# Volume per atom, Fermi velocity and density across a set of crystals of space group I-4m2 that contain cobalt

The values in this table were calculated, not taken from elsewhere: volume per atom, Fermi velocity and density for 7 crystals of space group I-4m2 that contain cobalt, from PBEsol runs in Quantum ESPRESSO. The mean atomic mass was derived from the formula rather than from the runs.

<table>
<tr><th>crystal</th><th>volume per atom (Å³)</th><th>mean Fermi velocity (×10⁵ m/s)</th><th>density (g/cm³)</th><th>mean atomic mass (u)</th></tr>
<tr><td>CoNiCu2</td><td>10.827</td><td>2.2</td><td>9.383</td><td>61</td></tr>
<tr><td>Fe2CoNi</td><td>10.847</td><td>3.0</td><td>8.776</td><td>57</td></tr>
<tr><td>Co2PtIr</td><td>12.567</td><td>2.7</td><td>16.688</td><td>126</td></tr>
<tr><td>CoNiPt2</td><td>12.906</td><td>3.0</td><td>16.334</td><td>127</td></tr>
<tr><td>CoCuPt2</td><td>13.134</td><td>2.8</td><td>16.203</td><td>128</td></tr>
<tr><td>FeCoPt2</td><td>13.168</td><td>3.1</td><td>15.919</td><td>126</td></tr>
<tr><td>TaAl2Co</td><td>14.092</td><td>3.2</td><td>8.656</td><td>73</td></tr>
</table>

Crystals with a higher Fermi velocity mostly had a larger volume per atom as well. Fe2CoNi and CoCuPt2 did not fit this. The Fermi velocity of Fe2CoNi was higher (3.0 ×10⁵ m/s against 2.8 ×10⁵ m/s), but its volume per atom was smaller, 10.847 Å³ against 13.134 Å³.

TaAl2Co had the largest volume per atom in the table (14.092 Å³), and CoNiCu2 had the smallest volume per atom (10.827 Å³). For the 3 crystals that contain nickel, the volume per atom averaged 11.527 Å³, compared with 13.240 Å³ for the remaining ones.